The table below gives the minimum direct gap and ionisation energy of 11 films with (001) faces, calculated with PBE in VASP.

| crystal | crystal structure | film | minimum direct gap (eV) | ionisation energy (eV) |
|---|---|---|---|---|
| SrI2(001) | Pnma | 4.3 Å | 3.527 | 6.4 |
| MgSiO3(001) | C2/m | 16.7 Å | 2.662 | 6.0 |
| KF(001) | – | 14 Å, K at the surface | 5.161 | 6.0 |
| ZrO2(001) | I4_1/amd | 8.1 Å | 3.350 | 5.9 |
| Ge(001) | P4_32_12 | 3.6 Å, H-capped | 2.709 | 5.8 |
| MgCdS2(001) | – | 10 Å, Cd at the surface | 1.922 | 4.8 |
| Si(001) | Cmcm | 6.4 Å, H-capped | 0.785 | 4.6 |
| CdSb(001) | Pbca | 4.4 Å | 1.144 | 4.5 |
| GaSb(001) | Pa-3 | 7.5 Å | 0.648 | 4.4 |
| CaO(001) | rock salt | 19.4 Å | 2.942 | 4.1 |
| SrCaGe(001) | Pnma | 18.4 Å | 0.168 | 2.5 |

The largest minimum direct gap in the table belongs to KF(001), at 5.161 eV, and the smallest to SrCaGe(001), at 0.168 eV. In most cases, going to a crystal with a higher ionisation energy also brings a larger minimum direct gap. The tendency does not hold everywhere. Take MgCdS2(001) and CaO(001): MgCdS2(001) has the higher ionisation energy, 4.8 eV against 4.1 eV, but its minimum direct gap of 1.922 eV is smaller than the 2.942 eV of CaO(001).